For 7 crystals of space group Pmmm that contain oxygen, the band gaps were calculated with PW91, using GPAW. The results are gathered in the table below. These calculations start from structures that had been relaxed with PBEsol, not with the method used for the values themselves. The column with the mean atomic mass is not calculated. Its values follow from the formula of each crystal.

```
crystal	band gap (eV)	mean atomic mass (u)
SiGeSn2O8	0.92	39
CaCuSO	0.00	38
Ti2GeSnO8	1.42	35
TaNbTl2S5O	0.00	86
Si2GeSnO8	2.15	31
SiGePb2O8	0.00	54
TiGeO4	1.44	31
```

Crystals with a larger band gap tend to have a lower mean atomic mass. We should not read too much into this tendency. For SiGeSn2O8 the band gap is 0.92 eV and for CaCuSO it is 0.00 eV, so SiGeSn2O8 has the larger band gap. Its mean atomic mass, however, is higher, at 39 u against 38 u. The mean band gap is 1.50 eV for the 3 crystals that contain tin, and 0.36 eV for those that do not.